Table of band gap and Debye temperature for crystals of space group P-43m that contain arsenic

Listed in this table are 7 crystals of space group P-43m that contain arsenic, together with their band gap and Debye temperature. All values were calculated with PBEsol using SIESTA 5.4.2. With PBEsol, calculated band gaps generally fall below those found by measurement.

```json
[
  {"crystal": "In4SbAs3", "band gap (eV)": 0.0, "elastic Debye temperature (K)": 221},
  {"crystal": "Sn3As4", "band gap (eV)": 0.5, "elastic Debye temperature (K)": 221},
  {"crystal": "Al4SbAs3", "band gap (eV)": 0.7, "elastic Debye temperature (K)": 353},
  {"crystal": "Li4Mg4BiAs3", "band gap (eV)": 0.7, "elastic Debye temperature (K)": 356},
  {"crystal": "Cu3AsSe4", "band gap (eV)": 0.0, "elastic Debye temperature (K)": 215},
  {"crystal": "Li4Mg4Bi3As", "band gap (eV)": 0.5, "elastic Debye temperature (K)": 263},
  {"crystal": "Ga3InAs4", "band gap (eV)": 0.2, "elastic Debye temperature (K)": 277}
]
```

The Debye temperature generally increases with the band gap. Where the band gap is larger, the Debye temperature is for the most part higher too. An exception is found in Sn3As4 and Ga3InAs4. The band gap of Sn3As4 is larger (0.5 eV against 0.2 eV), but its Debye temperature, at 221 K, is lower than that of Ga3InAs4, at 277 K. At the upper end of the range in Debye temperature stands Li4Mg4BiAs3, with 356 K. At the lower end stands Cu3AsSe4, with 215 K.